# Summary of maximum atomic spin moment and density of states near the Fermi level for point defects in crystals that contain nickel

For 10 point defects in crystals that contain nickel, the maximum atomic spin moment and density of states near the Fermi level were calculated with r2SCAN+rVV10, using the unnamed plane-wave code. The results are given in the table below. The crystal structures had been relaxed with r2SCAN before these calculations were run.

| crystal | crystal structure | defect | max. spin moment of an atom (μB) | DOS within 0.4 eV of the Fermi level (states/eV per atom) |
|---|---|---|---|---|
| MnNi3 | Cu3Au type | Ti-doped, cell of 32 atoms | 3.66 | 0.6 |
| FeNi | P4/mmm | Au-doped, cell of 32 atoms | 3.00 | 0.6 |
| Ni9Sn2Sb | P4/mmm | Fe-doped, cell of 48 atoms | 2.79 | 0.6 |
| Mn2Fe3Ni7 | Fmmm | 14.3% Ag | 3.68 | 0.6 |
| Mn2CoNi9 | P4/mmm | Fe-doped, cell of 48 atoms | 3.66 | 0.7 |
| Ni4PdPt2 | R3m | 25% Al | 1.03 | 0.7 |
| AlNi7 | Fm-3m | Ni vacancy (next to 12 Ni), cell of 31 atoms | 0.96 | 0.9 |
| Ni8Ge | I4/mmm | H interstitial, cell of 28 atoms | 0.60 | 1.0 |
| CoNi9Pd2 | P4/mmm | Pd vacancy, cell of 47 atoms | 2.13 | 1.1 |
| Ni3Pt | Cu3Au type | Cu-doped, cell of 32 atoms | 0.95 | 1.1 |

The largest maximum atomic spin moment in the table belongs to Mn2Fe3Ni7 with 14.3% Ag (3.68 μB), and the smallest belongs to the H interstitial in Ni8Ge (0.60 μB). In most cases, a higher density of states near the Fermi level goes together with a smaller maximum atomic spin moment. Compare Fe-doped Mn2CoNi9 and Fe-doped Ni9Sn2Sb: the density of states near the Fermi level is higher for Fe-doped Mn2CoNi9 (0.7 states/eV per atom as opposed to 0.6 states/eV per atom), yet the maximum atomic spin moment of Fe-doped Mn2CoNi9 is larger, at 3.66 μB against 2.79 μB. A further exception appears for the Pd vacancy in CoNi9Pd2 and the Ni vacancy in AlNi7. Although the density of states near the Fermi level of the Pd vacancy in CoNi9Pd2 (1.1 states/eV per atom) is higher than that of the Ni vacancy in AlNi7 (0.9 states/eV per atom), the maximum atomic spin moment of the Pd vacancy in CoNi9Pd2, 2.13 μB, is larger than the 0.96 μB found for the Ni vacancy in AlNi7. Of the crystals in the table, 3 contain manganese. Their mean maximum atomic spin moment is 3.67 μB, while the remaining crystals average 1.64 μB.